The table lists 8 films with (100) faces together with their mean nearest-neighbour distance and surface energy, as calculated with SevenNet-0+D3(BJ) in SevenNet 0.13.0.

| crystal | crystal structure | film | mean nearest-neighbour distance (Å) | surface energy (J/m²) |
|---|---|---|---|---|
| AlInO3(100) | C2/m | 12.6 Å | 1.8549 | 0.65 |
| GeSnO4(100) | P-42_1m | 4.6 Å | 1.8287 | 1.00 |
| SiO2(100) | P4_12_12 | 5.0 Å | 1.6347 | 0.82 |
| ZrSO(100) | P4/nmm | 5.4 Å | 2.2876 | 1.46 |
| LaTeF(100) | P4/nmm | 10.6 Å | 2.6926 | 0.85 |
| FeTeSe(100) | Pmn2_1 | 9.3 Å | 2.3228 | 1.21 |
| YNbO4(100) | P2_1 | 5.1 Å | 2.0034 | 1.12 |
| BaIF(100) | P4/nmm | 9.2 Å | 2.9033 | 0.41 |

As far as this table goes, the mean nearest-neighbour distance and the surface energy look unrelated. The mean nearest-neighbour distance ranges from 1.6347 Å for SiO2(100) up to 2.9033 Å for BaIF(100).